# Values of volume per atom and density across crystals that contain niobium

Calculations with PET-OMAD-S in UPET give the volume per atom and density of 12 crystals that contain niobium, collected in the table. The mean atomic mass requires no calculation, as the formula determines it.

| crystal | structure | volume per atom (Å³) | mean atomic mass (u) | density (g/cm³) |
|---|---|---|---|---|
| ZrNbSi2O8 | I-4m2 | 10.707 | 30.69 | 4.8 |
| NbP2 | C2/m | 15.639 | 51.62 | 5.5 |
| AgNbO3 | R-3 | 13.203 | 49.75 | 6.3 |
| ZrTaNb2Si8 | C222 | 14.805 | 56.89 | 6.4 |
| TiNbVN3 | Imm2 | 9.459 | 38.96 | 6.8 |
| Nb4AlC3 | P6_3/mmc | 12.741 | 54.33 | 7.1 |
| TiNb2CN2 | Imm2 | 10.329 | 45.62 | 7.3 |
| NbCrN | P4/nmm | 10.940 | 52.97 | 8.0 |
| NbSe | WC type | 17.186 | 85.94 | 8.3 |
| NbAlPb2O6 | P4/mmm | 12.144 | 63.03 | 8.6 |
| Ta2Nb2SiC3 | R3m | 12.434 | 76.48 | 10.2 |
| NbPt2Si3 | Pmc2_1 | 15.052 | 94.55 | 10.4 |

With 17.186 Å³, NbSe shows the largest volume per atom. TiNbVN3 shows the smallest, with 9.459 Å³. In most cases, the mean atomic mass is higher where the volume per atom is larger.

The trend does not hold for NbP2 and Ta2Nb2SiC3. Although the volume per atom of NbP2 is larger (15.639 Å³ versus 12.434 Å³), its mean atomic mass, 51.62 u, is lower than that of Ta2Nb2SiC3, 76.48 u. Another counterexample involves AgNbO3 and NbAlPb2O6. Although AgNbO3 has the larger volume per atom of the two (13.203 Å³ against 12.144 Å³), its mean atomic mass of 49.75 u is lower than the value of 63.03 u for NbAlPb2O6. ZrTaNb2Si8 and NbPt2Si3 have nearly the same volume per atom (14.805 Å³ and 15.052 Å³) but clearly different mean atomic masses (56.89 u and 94.55 u).